Results for vanadium-doped crystals: change in volume per atom and substitution energy

For 16 vanadium-doped crystals, the change in volume per atom and substitution energy were calculated with PET-OMat-S+D3(BJ) using UPET and are given below.

| crystal | crystal structure | defect | change in volume (%) | substitution energy (eV) |
|---|---|---|---|---|
| WSeS | P-6m2 | V-doped, cell of 36 atoms | -0.46 | -0.541 |
| HfSnS4 | P-3m1 | V-doped, cell of 24 atoms | -2.90 | -0.483 |
| WMoSe2S2 | P-6m2 | V-doped, cell of 24 atoms | -0.61 | -0.475 |
| GeSn3Se8 | P-3m1 | V-doped, cell of 36 atoms | -1.93 | -0.474 |
| WMoSe4 | P-6m2 | V-doped, +2.4% biaxial strain in the (0001) plane, cell of 24 atoms | -0.87 | -0.182 |
| WMoSe3S | P3m1 | V-doped, cell of 24 atoms | -0.77 | -0.165 |
| MoTeS | Cm | V-doped, cell of 27 atoms | -0.74 | -0.162 |
| MoS2 | R3m | V-doped, cell of 36 atoms | -0.72 | -0.136 |
| WMo3TeS7 | P3m1 | V-doped, cell of 36 atoms | -0.30 | -0.073 |
| SiS2 | CdI2 type | V-doped, cell of 27 atoms | 0.51 | -0.014 |
| CuSbS2 | Pnma | V-doped, cell of 32 atoms | 0.43 | 0.229 |
| TiSiC2 | P3m1 | V-doped, cell of 48 atoms | -0.69 | 0.314 |
| ZnSnP2 | I-42d | V-doped, cell of 32 atoms | -1.56 | 0.830 |
| HfTiCl8 | P2 | V-doped, cell of 40 atoms | -0.25 | 2.356 |
| ZrSe2 | CdI2 type | V-doped, cell of 27 atoms | -2.42 | 2.575 |
| HfSeS | P3m1 | V-doped, cell of 27 atoms | -2.23 | 2.692 |

Knowing the change in volume per atom of a crystal in this table says little about its substitution energy. Defect energies are referenced to the pure elements as reservoirs for exchanged atoms, and all defects are neutral.